Table of elastic constant C44, mean nearest-neighbour distance, bulk modulus and Young's modulus for crystals that contain oxygen

This table holds elastic constant C44, mean nearest-neighbour distance, bulk modulus and Young's modulus for 8 crystals that contain oxygen. The values come from MACE-MPA-0 calculations in MACE.

| crystal | structure | C44 (GPa) | mean nearest-neighbour distance (Å) | bulk modulus (GPa) | Young's modulus (GPa) |
|---|---|---|---|---|---|
| LaLuAl2O6 | P4/mmm | 134.2 | 2.010 | 194.45 | 304.9 |
| SrHf2PbO6 | Fm-3m | 79.1 | 2.247 | 170.51 | 234.8 |
| ScAsO4 | I4_1/amd | 68.4 | 1.796 | 140.21 | 167.3 |
| LiTiO3 | P4mm | 6.1 | 1.915 | 113.49 | 87.8 |
| SrZrCO | P3m1 | 16.6 | 2.185 | 93.74 | 64.8 |
| SrZrTeO2 | P4/mmm | 12.2 | 2.486 | 90.71 | 95.8 |
| ZnPbBi2O6 | R3 | 22.1 | 2.157 | 78.70 | 57.7 |
| SnO2 | I-42d | 9.9 | 1.970 | 22.16 | 24.5 |

Young's modulus and elastic constant C44 mostly rise together here. One exception: LiTiO3 has a higher Young's modulus than ZnPbBi2O6 (87.8 GPa against 57.7 GPa), while its elastic constant C44 is lower (6.1 GPa against 22.1 GPa).